### Results for crystals that contain chromium: maximum zone-centre phonon frequency without LO shift and density

Below are maximum zone-centre phonon frequency without LO shift and density of 7 crystals that contain chromium, all computed with LDA using VASP 6.6.1.

| crystal | max. phonon at Γ, no LO shift (cm⁻¹) | density (g/cm³) |
|---|---|---|
| CrSi2 (P6_422) | 487.66 | 5.247 |
| MnCrAl2 (Heusler) | 350.30 | 5.352 |
| CrC (rock salt) | 500.12 | 6.643 |
| VCr (CsCl type) | 330.91 | 7.377 |
| CrWSi4 (Cmmm) | 469.74 | 7.732 |
| CrCo2Si (Heusler) | 331.12 | 7.811 |
| MnCrGe2 (Heusler) | 236.91 | 8.562 |

Values of density run from 5.247 g/cm³ (CrSi2) up to 8.562 g/cm³ (MnCrGe2). A higher maximum zone-centre phonon frequency without LO shift mostly goes with a lower density. An exception: CrC has the higher maximum zone-centre phonon frequency without LO shift (500.12 cm⁻¹ against 487.66 cm⁻¹ for CrSi2) but a higher density (6.643 g/cm³ against 5.247 g/cm³).